### Point defects in crystals that contain palladium: change in volume per atom and distance to the site's neighbours

The table lists the change in volume per atom and distance to the site's neighbours of 14 point defects in crystals that contain palladium, calculated with PET-MAD-S 1.6 in UPET 0.3.1.

```
crystal       crystal structure                      defect  change in volume (%)  mean distance to neighbours (Å)
PdPtSiGe                 P2_1/m  Ga-doped, cell of 32 atoms                  -0.3                             2.69
PdTeSe                     P3m1   C-doped, cell of 27 atoms                  -1.2                             2.05
AgAuPd2Sn2                P-3m1  Hg-doped, cell of 36 atoms                   0.7                             3.05
CaPdBN                   P4/nmm   S-doped, cell of 32 atoms                   3.1                             1.88
Cu3Pd                Cu3Au type  Pt-doped, cell of 32 atoms                   0.2                             2.60
AuPdSn8                    C222  Sb-doped, cell of 30 atoms                   0.1                             2.97
Al2AgPd                 Heusler                    12.5% Si                  -0.1                             2.70
Ba2Pd4BiAs3                I4mm                    12.5% Cu                  -0.6                             2.56
In3Ag2Au3Pd4               Imm2                    11.1% Hg                   0.1                             2.92
PdPtTe2                    Pmmm                      25% Ag                   2.6                             2.74
Ti2ZnPd                    P4mm  Cu-doped, cell of 32 atoms                  -0.4                             2.86
CaPd2               cubic Laves                      25% Na                  -1.8                             3.20
PdPtSi2                  Pmn2_1  Ge-doped, cell of 32 atoms                   0.6                             2.64
CdPd5As                  P4/mmm                      10% Zn                  -0.2                             2.82
```

Sorting by the change in volume per atom does not bring the distance to the site's neighbours into any recognizable order.